Using PET-OMat-S in UPET, we calculated the bulk modulus and shear modulus of 10 crystals of four elements, and the results are collected in the table below.

| crystal | bulk modulus (GPa) | shear modulus (GPa) |
|---|---|---|
| TaNb3P3N (Pm) | 207.4 | 117 |
| FeCo3Ni3Pd2 (P31m) | 202.0 | 90 |
| Ba2NbInO6 (P4/mmm) | 129.8 | 75 |
| MnCoSn2O6 (R3) | 157.7 | 71 |
| Ga3InSbN3 (Pmm2) | 99.4 | 53 |
| Si6Ge3Sn2C (P1) | 75.2 | 43 |
| TiCoNi2Ge4 (Pm) | 116.8 | 31 |
| Pd2RuMo3Si3 (P3m1) | 168.9 | 27 |
| Zn4CdSe3S2 (I-4m2) | 57.6 | 26 |
| MgCd2HgS4 (P3m1) | 52.7 | 17 |

Of all the crystals here, TaNb3P3N has the highest bulk modulus, at 207.4 GPa, and MgCd2HgS4 the lowest bulk modulus, at 52.7 GPa. A higher bulk modulus tends to go with a higher shear modulus in this table. One pair that breaks the pattern is Pd2RuMo3Si3 and Ga3InSbN3. Although Pd2RuMo3Si3 has a higher bulk modulus (168.9 GPa, compared with 99.4 GPa for Ga3InSbN3), its shear modulus is lower (27 GPa, compared with 53 GPa).